The 8 crystals of space group C2/m in the table below are compared by their density and volume per atom. Every entry is a calculated value, obtained with PET-OMat-S+D3(BJ) as implemented in UPET 0.3.1.

```
crystal    density (g/cm³)  volume per atom (Å³)
RuC3Br2O3              3.2                 20.02
Ca2As2O7               3.5                 14.66
InBr3                  4.7                 31.49
InS                    5.4                 22.44
Ge3SnO8                6.3                 10.26
Lu2Si2O7               6.3                 12.48
InSe                   6.4                 25.28
InTe                   6.6                 30.47
```

In this table, the density and the volume per atom show no clear relation to each other. To obtain the density, one divides the mean atomic mass by the volume per atom. When these are expressed in u and Å³ respectively, the quotient multiplied by 1.6605 gives g/cm³. Among these crystals, InBr3 has the largest volume per atom, at 31.49 Å³, and Ge3SnO8 the smallest, at 10.26 Å³. Similar densities of 6.3 g/cm³ and 6.4 g/cm³ conceal a clear difference in volume per atom between Lu2Si2O7 and InSe: 12.48 Å³ compared with 25.28 Å³.